**Calculated shear modulus, minimum optical phonon frequency, density and transverse speed of sound of crystals of space group Imm2**

For 16 crystals of space group Imm2, the shear modulus, minimum optical phonon frequency, density and transverse speed of sound given below were calculated with PET-OMat-S using UPET 0.3.1.

```
crystal	shear modulus (GPa)	min. optical phonon at Γ (cm⁻¹)	density (g/cm³)	transverse speed of sound (km/s)
Al7As2P3N2	51.61	69.78	3.041	4.1
Li2GeSe3	10.84	51.14	3.690	1.7
AlGa2Sb2P	32.68	53.93	4.566	2.7
AlIn2As2P	30.51	52.37	4.606	2.6
GaIn2Sb2P	24.19	42.40	5.180	2.2
Ti3MoN2	77.46	158.74	5.924	3.6
TiNb3N4	201.87	205.98	7.348	5.2
Hg5Te4Se	13.80	19.43	7.412	1.4
GePb3C2	32.70	46.68	8.541	2.0
CoNiCu	75.27	165.98	9.011	2.9
TaNbSb2	60.46	102.73	9.966	2.5
TaNb2CN2	147.26	112.17	10.062	3.8
CoRhRu	140.16	157.68	11.341	3.5
Hf3VN4	139.44	103.64	12.142	3.4
Hf3MoN4	145.37	114.48	12.723	3.4
FeNi2Pt2	76.87	89.46	14.220	2.3
```

On the whole, the transverse speed of sound increases with the shear modulus, though the trend admits exceptions. Hf3VN4 has a higher shear modulus than Al7As2P3N2 (139.44 GPa against 51.61 GPa), yet its transverse speed of sound is lower, at 3.4 km/s against 4.1 km/s. Of all entries, the highest transverse speed of sound belongs to TiNb3N4 (5.2 km/s) and the lowest transverse speed of sound to Hg5Te4Se (1.4 km/s). A mean transverse speed of sound of 3.9 km/s applies to the 6 crystals that contain nitrogen, while the rest average 2.4 km/s.